## Point defects in crystals that contain oxygen and their calculated distance to the site's neighbours and change in volume per atom

For 11 point defects in crystals that contain oxygen, the table gives the distance to the site's neighbours and change in volume per atom as obtained from SevenNet-0+D3(BJ) calculations carried out with SevenNet 0.13.0.

```
crystal     crystal structure                                            defect  mean distance to neighbours (Å)  change in volume (%)
MgTiO3                    R-3                                           8.33% P                           2.5263                 8.077
ZrHfTi2O8                Cmm2                                           6.25% P                           2.4175                 6.357
TiO2                 P4_2/mnm                         S-doped, cell of 24 atoms                           2.2886                 5.407
HfSiO4               I4_1/amd                        Ba-doped, cell of 48 atoms                           2.5359                 5.306
HfTi3O8                    P2                        Sn-doped, cell of 24 atoms                           2.0850                 1.927
HfNb3O6                   R-3                        Lu-doped, cell of 40 atoms                           2.1768                 0.917
LiAlO2                   R-3m  7.69% Cd, +1% biaxial strain in the (0001) plane                           2.1735                 0.782
MgZn3O4                    Cm                        Cu-doped, cell of 32 atoms                           2.0040                -0.093
NaLiNbSbO6                 R3                        Ti-doped, cell of 40 atoms                           1.9903                -0.254
Y2Si2O7                P2_1/m                         B-doped, cell of 44 atoms                           1.5064                -1.450
Pb3O4                    Pbam                        Al-doped, cell of 28 atoms                           1.9933                -3.713
```

The change in volume per atom ranges from -3.713 % for Al-doped Pb3O4 to 8.077 % for MgTiO3 with 8.33% P. The distance to the site's neighbours and the change in volume per atom go roughly hand in hand: a larger distance to the site's neighbours usually comes with a larger change in volume per atom. An exception is found in Ba-doped HfSiO4 and ZrHfTi2O8 with 6.25% P, where the crystal with the larger distance to the site's neighbours, Ba-doped HfSiO4 (2.5359 Å against 2.4175 Å), has the smaller change in volume per atom, 5.306 % against 6.357 %. Among the entries, 4 crystals contain titanium. Their change in volume per atom averages 5.442 %, while the others average 0.214 %.